Computed lattice thermal conductivity at 300 K and elastic constant C44 for crystals that contain selenium

All values in the table were calculated with PBEsol using VASP. They cover the lattice thermal conductivity at 300 K and elastic constant C44 of 7 crystals that contain selenium.

| crystal | structure | lattice thermal conductivity at 300 K (W/(m K)) | C44 (GPa) |
|---|---|---|---|
| SiSe2 | I-42d | 5 | 26.7 |
| NaNbSe2 | P6_3/mmc | 9 | 37.2 |
| KLiSe | P4/nmm | 4 | 13.8 |
| Mg3PbSe4 | P-43m | 2 | 3.8 |
| InTlSe2 | I4/mcm | 1 | 12.9 |
| AlPSe4 | I-4 | 2 | 23.5 |
| Cd3Te2Se | I-4m2 | 4 | 20.1 |

A higher lattice thermal conductivity at 300 K mostly goes with a higher elastic constant C44. Compare KLiSe and AlPSe4: lattice thermal conductivity at 300 K 4 W/(m K) and 2 W/(m K), elastic constant C44 13.8 GPa and 23.5 GPa. Despite the higher lattice thermal conductivity at 300 K, KLiSe has the lower elastic constant C44. NaNbSe2 marks the upper end of the elastic constant C44 range with 37.2 GPa, and Mg3PbSe4 the lower end with 3.8 GPa.